This table covers 17 crystals of space group Pm. The columns give mean nearest-neighbour distance and effective electron mass, calculated with LDA using VASP.

| crystal | mean nearest-neighbour distance (Å) | electron mass (mₑ) |
|---|---|---|
| Cd4TeSe2S | 2.5809 | 0.05 |
| MgZn3Se3S | 2.3892 | 0.13 |
| Th2Se3S3 | 2.5383 | 0.51 |
| KNaH4N2 | 1.3940 | 0.40 |
| Mg3Zn2Cd3S8 | 2.3744 | 0.18 |
| HfMoO5 | 1.8650 | 0.89 |
| GaIn5P6 | 2.4607 | 0.06 |
| Mg3Zn5S8 | 2.3183 | 0.19 |
| MgZnCd4Se3S3 | 2.4537 | 0.11 |
| Al2In2As3P | 2.4491 | 0.07 |
| Zn3CdTe2Se2 | 2.4928 | 0.07 |
| Al2GaInP4 | 2.3646 | 0.37 |
| Zr2SiN4 | 1.8810 | 0.94 |
| Mg3Cd4HgS8 | 2.4543 | 0.16 |
| Al2In2SbAs3 | 2.5203 | 0.04 |
| SiGePb2O8 | 1.9167 | 0.32 |
| Hf2GeSnO8 | 1.9451 | 0.47 |

Zr2SiN4 has the largest effective electron mass in the table, at 0.94 mₑ. Al2In2SbAs3 has the smallest, at 0.04 mₑ. Where the mean nearest-neighbour distance is larger, the effective electron mass is usually smaller. One exception involves Th2Se3S3 and MgZn3Se3S. Of the two, Th2Se3S3 has the larger mean nearest-neighbour distance, 2.5383 Å to 2.3892 Å. Its effective electron mass, at 0.51 mₑ, is larger than the 0.13 mₑ of MgZn3Se3S. A similar mean nearest-neighbour distance does not mean a similar effective electron mass. Th2Se3S3 and Zn3CdTe2Se2 have 2.5383 Å and 2.4928 Å, but 0.51 mₑ and 0.07 mₑ. Averaged over the 3 crystals that contain oxygen, the effective electron mass is 0.56 mₑ. The remaining crystals give 0.23 mₑ.